The table below lists the outward shift of the neighbours, maximum shift of a host atom and defect formation energy of 10 tantalum vacancies, all calculated with PET-OMat-S in UPET.

| crystal | crystal structure | defect | mean outward shift of neighbours (Å) | max. shift of a host atom (Å) | defect formation energy (eV) |
|---|---|---|---|---|---|
| Ta4Zn5 | I4/mmm | Ta vacancy, cell of 26 atoms | -0.05 | 0.23 | 2.2 |
| Ti3TaN4 | P-3m1 | Ta vacancy, cell of 31 atoms | 0.05 | 0.18 | 2.2 |
| Ta5NbN6 | Cm | Ta vacancy (site 4 of 4), cell of 23 atoms | 0.11 | 0.16 | 3.4 |
| ZrTa2Si6 | C222 | Ta vacancy, cell of 35 atoms | -0.06 | 0.16 | 4.0 |
| TaMoN | P4/nmm | Ta vacancy, cell of 23 atoms | 0.07 | 0.12 | 2.5 |
| TaN | P-62m | Ta vacancy (6-fold site), cell of 35 atoms | 0.07 | 0.11 | 3.0 |
| TaNbVC3 | C2/m | Ta vacancy, cell of 23 atoms | 0.03 | 0.09 | 4.4 |
| TaV2 | cubic Laves | Ta vacancy, cell of 23 atoms | 0.03 | 0.09 | 5.2 |
| TaNbP2 | Imm2 | Ta vacancy, cell of 35 atoms | -0.03 | 0.06 | 3.6 |
| TaCr2 | P6_3/mmc | Ta vacancy, cell of 35 atoms | -0.02 | 0.05 | 4.6 |

The maximum shift of a host atom and the defect formation energy broadly move in opposite directions: where the maximum shift of a host atom is larger, the defect formation energy is usually lower. An example of an exception is provided by the Ta vacancy in ZrTa2Si6 and the Ta vacancy in TaN. The maximum shift of a host atom is larger for the Ta vacancy in ZrTa2Si6 (0.16 Å) than for the Ta vacancy in TaN (0.11 Å), but the defect formation energy is higher for the Ta vacancy in ZrTa2Si6, at 4.0 eV against 3.0 eV. At one end of the range stands the Ta vacancy in Ta4Zn5, with a maximum shift of a host atom of 0.23 Å, and at the other the Ta vacancy in TaCr2, with 0.05 Å.

The defects considered here are neutral, and their energies refer to atoms exchanged with the pure elements.